## Calculated density, maximum zone-centre phonon frequency without LO shift, mean nearest-neighbour distance and minimum optical phonon frequency of crystals that contain niobium

Calculations with SevenNet-l3i5 in SevenNet gave the density, maximum zone-centre phonon frequency without LO shift, mean nearest-neighbour distance and minimum optical phonon frequency listed here for 14 crystals that contain niobium.

| crystal | structure | density (g/cm³) | max. phonon at Γ, no LO shift (cm⁻¹) | mean nearest-neighbour distance (Å) | min. optical phonon at Γ (cm⁻¹) |
|---|---|---|---|---|---|
| TiTa2Nb5C4 | P3m1 | 9.0 | 645 | 2.190 | 37.22 |
| Zr3HfNbN5 | Imm2 | 8.6 | 511 | 2.258 | 94.42 |
| NbN | WC type | 8.0 | 540 | 2.248 | 434.00 |
| ZrNbN2 | P-6m2 | 7.6 | 725 | 2.242 | 152.30 |
| TiNb5N6 | P-3m1 | 7.6 | 584 | 2.199 | 61.09 |
| Nb2Cr2CN | P4mm | 7.5 | 670 | 2.064 | -62.57 |
| TiNbGe2 | R-3m | 6.7 | 265 | 2.593 | 145.53 |
| Ba2CeNbO6 | P4/mmm | 6.2 | 587 | 2.271 | -113.13 |
| K3Ta2NbO9 | P4/mmm | 6.0 | 786 | 2.184 | -169.96 |
| BaSrNb2O6 | Fm-3m | 6.0 | 648 | 2.233 | 65.89 |
| Zr3NbO8 | Amm2 | 5.9 | 634 | 2.082 | 72.51 |
| Ti2NbP2C | P3m1 | 5.3 | 570 | 2.341 | 102.69 |
| Ti3NbSi4 | Pmmm | 4.8 | 348 | 2.615 | -44.57 |
| Nb2Se5 | C2/m | 4.0 | 263 | 2.469 | -49.27 |

As a tendency, crystals with a higher maximum zone-centre phonon frequency without LO shift showed a smaller mean nearest-neighbour distance. This did not hold for ZrNbN2 and Zr3NbO8. ZrNbN2 had a higher maximum zone-centre phonon frequency without LO shift (725 cm⁻¹, against 634 cm⁻¹ for Zr3NbO8), and yet its mean nearest-neighbour distance was larger: 2.242 Å against 2.082 Å. A further exception appeared when Ba2CeNbO6 was compared with NbN. Despite the higher maximum zone-centre phonon frequency without LO shift of Ba2CeNbO6 (587 cm⁻¹, against 540 cm⁻¹ for NbN), the mean nearest-neighbour distance of Ba2CeNbO6 came out larger: 2.271 Å for Ba2CeNbO6 and 2.248 Å for NbN. In the phonon table, negative frequencies stood for imaginary ones, which meant that the structure was not stable in this form.